This table lists the distance to the site's neighbours and change in volume per atom of 14 point defects in crystals that contain gallium, calculated with HISS in the unnamed code.

| crystal | crystal structure | defect | mean distance to neighbours (Å) | change in volume (%) |
|---|---|---|---|---|
| Ga3B4P7 | I-4m2 | 25% Al | 2.2936 | 8.58 |
| TaGaO4 | P2/c | P-doped, cell of 24 atoms | 2.1248 | 6.42 |
| GaCuSe2 | I-42d | Ti-doped, cell of 32 atoms | 2.5838 | 3.11 |
| GaAs | Pa-3 | In-doped, cell of 32 atoms | 2.6126 | 1.43 |
| InGaZnO4 | R3m | As-doped, cell of 28 atoms | 2.2525 | 1.26 |
| GaP | zinc blende | 12.5% Na | 2.7653 | 1.22 |
| Ga5Ni | I4/mcm | Mn-doped, cell of 24 atoms | 2.5118 | 0.67 |
| Ba2MgGa7 | P-4m2 | Sn-doped, cell of 40 atoms | 2.7647 | 0.48 |
| Ga7SbAs3P3 | Imm2 | Fe-doped, cell of 28 atoms | 2.4234 | 0.36 |
| Ti10Ga6C | P-31m | Zn-doped, cell of 51 atoms | 2.8230 | 0.05 |
| Ba3Al3Ga2 | P6_3/mmc | Cu-doped, cell of 32 atoms | 2.5025 | -0.22 |
| Ga2O3 | C2/m | 12.5% Ni | 1.9574 | -0.95 |
| NbGaO4 | P2/c | V-doped, cell of 48 atoms | 1.8978 | -0.96 |
| GaHgSbTe | R3m | 25% Se | 2.6780 | -2.08 |

In this table, the change in volume per atom and the distance to the site's neighbours don't seem to be related in any clear way. The 4 crystals that contain oxygen have a mean distance to the site's neighbours of 2.0581 Å, the others one of 2.5959 Å.